The data set covers 12 crystals of space group Cm. Their mean nearest-neighbour distance, longitudinal speed of sound, transverse speed of sound and shear modulus are computed values, from PET-OMAD-S calculations run in UPET 0.3.1.

```
crystal,mean nearest-neighbour distance (Å),longitudinal speed of sound (km/s),transverse speed of sound (km/s),shear modulus (GPa)
Zn2CdSe2S,2.400,4.24,2.1,24.05
Si9GeSnC,2.234,6.83,3.8,48.37
Ga3InN4,1.969,6.55,3.6,80.99
BeCd4Te3Se2,2.551,3.47,1.7,16.91
AlIn2BSb4,2.516,3.87,2.1,23.51
HfTa6NbC4,2.185,4.99,2.7,102.87
Mg6BiAs3,2.673,4.09,2.1,18.72
Mg6BiSb3,2.876,3.83,2.0,18.01
Mg3Zn2HgSe2S4,2.416,4.22,1.7,12.13
Y3Sc2Al3N8,2.178,8.05,4.6,107.73
YAl2In3N6,1.991,6.20,3.2,55.53
Si9C,2.174,8.51,4.9,59.49
```

Of the crystals in the table, 3 contain selenium. Their mean transverse speed of sound is 1.8 km/s, whereas the others average 3.2 km/s. There is a broad tendency for a higher transverse speed of sound to go with a higher longitudinal speed of sound. AlIn2BSb4 and Mg3Zn2HgSe2S4 go against this tendency. The transverse speed of sound of AlIn2BSb4 is higher (2.1 km/s compared with 1.7 km/s), but its longitudinal speed of sound, at 3.87 km/s, is lower than the 4.22 km/s of Mg3Zn2HgSe2S4.